The following table gives calculated values for 11 crystals of space group Pm: the density, band gap and volume per atom, obtained with PBE in VASP. The mean atomic mass is not a result of the calculations. It follows directly from the chemical formula.

```
crystal,mean atomic mass (u),density (g/cm³),band gap (eV),volume per atom (Å³)
K16H,36.86,0.88,0.00,69.37
Al4N3,21.42,3.02,0.00,11.78
AlN,20.49,2.88,0.00,11.81
Na16H,21.70,1.01,0.00,35.62
Rb16H,80.50,1.63,0.00,82.20
Ga4PN3,43.99,5.30,0.11,13.79
GeSn3Te4,117.39,6.04,0.19,32.27
Ca2P,37.04,2.05,0.20,29.94
Ga4As3P,66.83,4.83,0.46,22.98
Sn4Se3S,92.98,5.58,0.91,27.68
BaTiO3,46.64,5.67,2.24,13.66
```

Sn4Se3S and BaTiO3 almost share a density (5.58 g/cm³, 5.67 g/cm³), while their band gap values, 0.91 eV and 2.24 eV, lie clearly apart. Crystals with a higher density tend to have a larger band gap as well, though not without exception. Compare Al4N3 with Ca2P: the density is higher for Al4N3 (3.02 g/cm³) than for Ca2P (2.05 g/cm³), while the band gap of Al4N3 (0.00 eV) is smaller than that of Ca2P (0.20 eV). This is an exception to the tendency.

The band gaps here come from PBE, which usually gives values below the measured ones.